**Calculated formation energy and elastic constant C11 of crystals that contain niobium**

I calculated the formation energy and elastic constant C11 of 11 crystals that contain niobium with r2SCAN, using the unnamed code, and the values are collected below.

| crystal | structure | formation energy (eV/atom) | C11 (GPa) |
|---|---|---|---|
| Nb2W3 | R-3m | −0.0610 | 389.88 |
| Nb6CoRh | Pm-3 | −0.1572 | 389.55 |
| Ta3Nb | P4/mmm | 0.0064 | 276.71 |
| Na2TaNbO6 | R3 | −2.8154 | 242.49 |
| TaNb | CsCl type | 0.0061 | 265.42 |
| Nb5Cr4W | P4/mmm | 0.1528 | 363.41 |
| TaNb2W | Heusler | −0.0083 | 316.70 |
| Hf2NbCN2 | P3m1 | −1.4855 | 506.36 |
| Nb3Ni | Pm-3n | −0.0713 | 362.52 |
| Nb3Al2WC2 | P3m1 | −0.4824 | 342.16 |
| NbAlCo2 | P4/mmm | −0.2643 | 333.46 |

In this table I see no clear relation between the formation energy and the elastic constant C11.